Calculated defect formation energy and maximum shift of a host atom of point defects in crystals that contain niobium

This table collects calculated defect formation energy and maximum shift of a host atom for 13 point defects in crystals that contain niobium, obtained with PET-OMat-S in UPET 0.3.1.

| crystal | crystal structure | defect | defect formation energy (eV) | max. shift of a host atom (Å) |
|---|---|---|---|---|
| Nb3CN2 | R32 | C vacancy, cell of 23 atoms | 1.979 | 0.022 |
| Li2NbBiO6 | R3 | Bi interstitial, cell of 41 atoms | -3.046 | 3.273 |
| Nb6BiSb | Pm-3 | Nb vacancy, cell of 31 atoms | 1.773 | 0.107 |
| NbAs2 | C2/m | As-on-Nb antisite, cell of 36 atoms | 1.681 | 0.162 |
| YNbMo4 | F-43m | Y-on-Nb antisite, cell of 24 atoms | 0.330 | 0.055 |
| TiNb3N4 | P-6m2 | Ti vacancy, cell of 31 atoms | 3.588 | 0.117 |
| YNbO4 | P2/c | Y-on-Nb antisite, cell of 24 atoms | 2.989 | 0.338 |
| Li2TaNbO6 | R3 | Nb-on-Ta antisite, cell of 40 atoms | 1.143 | 0.027 |
| TiNbMoSi6 | P2 | Ti vacancy, cell of 35 atoms | 3.732 | 0.110 |
| Nb7Ru | I4/mmm | Nb vacancy (site 3 of 3), cell of 31 atoms | 3.150 | 0.126 |
| TaNbC | P3m1 | Nb vacancy, cell of 26 atoms | 4.201 | 0.071 |
| TiNbAl12W2 | Pmmm | W vacancy, cell of 31 atoms | 0.643 | 0.100 |
| Nb4C3 | R-3m | Nb vacancy (3-fold site), cell of 27 atoms | 3.398 | 0.117 |

The highest defect formation energy in the table belongs to the Nb vacancy in TaNbC, at 4.201 eV, and the lowest to the Bi interstitial in Li2NbBiO6, at -3.046 eV. Sorting by the maximum shift of a host atom gives no clear order in the defect formation energy. For the 3 crystals that contain oxygen, the mean defect formation energy is 0.362 eV, against 2.447 eV for the rest. The defects considered here are neutral. Defect energies are given for exchange of atoms with the pure elements.